Below are maximum gap near the Fermi level, substitution energy and change in volume per atom of 15 bismuth-doped crystals. All values were calculated with PBEsol using the unnamed code.

```
crystal     crystal structure                      defect  max. gap near the Fermi level (eV)  substitution energy (eV)  change in volume (%)
Cs4CdAsP                  R3m  Bi-doped, cell of 28 atoms                                 0.3                      0.57                 -0.31
BaAu2SnS4              C222_1  Bi-doped, cell of 32 atoms                                 0.7                      1.13                  0.10
BeTe                 wurtzite  Bi-doped, cell of 36 atoms                                 1.8                      2.29                  0.18
SrCaTi2O6               I-42m  Bi-doped, cell of 40 atoms                                 2.4                      5.27                  0.88
GaAs                 wurtzite  Bi-doped, cell of 48 atoms                                 0.3                      1.14                  1.39
Ag2O3                    Fdd2  Bi-doped, cell of 30 atoms                                 0.2                     -2.54                  1.70
SiB3                     Imma  Bi-doped, cell of 64 atoms                                 1.2                      2.72                  2.13
ZrO2                   rutile  Bi-doped, cell of 24 atoms                                 2.3                      7.82                  2.39
MnHg2S3                 I-4m2  Bi-doped, cell of 24 atoms                                 0.2                      0.80                  2.43
AlGa5As3P3                 Pm  Bi-doped, cell of 24 atoms                                 0.6                      1.51                  2.94
MgZn2Te3                 Imm2  Bi-doped, cell of 30 atoms                                 0.8                      2.06                  3.04
Mg3Zn2O5                 R-3m  Bi-doped, cell of 70 atoms                                 2.1                      4.06                  3.11
Mg2ZnO3                 P-3m1  Bi-doped, cell of 48 atoms                                 1.6                      7.63                  4.93
GeO2                   P3_121  Bi-doped, cell of 27 atoms                                 1.9                      3.33                  5.23
KMgScN2                 P-4m2  Bi-doped, cell of 40 atoms                                 1.0                      3.04                  6.09
```

Bi-doped ZrO2 has the highest substitution energy in the table, 7.82 eV, and Bi-doped Ag2O3 the lowest, -2.54 eV. Where the substitution energy is higher, the maximum gap near the Fermi level is usually larger too. The trend breaks for Bi-doped Mg2ZnO3 and Bi-doped Mg3Zn2O5. Although the substitution energy of Bi-doped Mg2ZnO3 is higher, at 7.63 eV against 4.06 eV, its maximum gap near the Fermi level of 1.6 eV is smaller than the 2.1 eV of Bi-doped Mg3Zn2O5. Defect energies are for neutral defects, with atoms exchanged with the pure elements.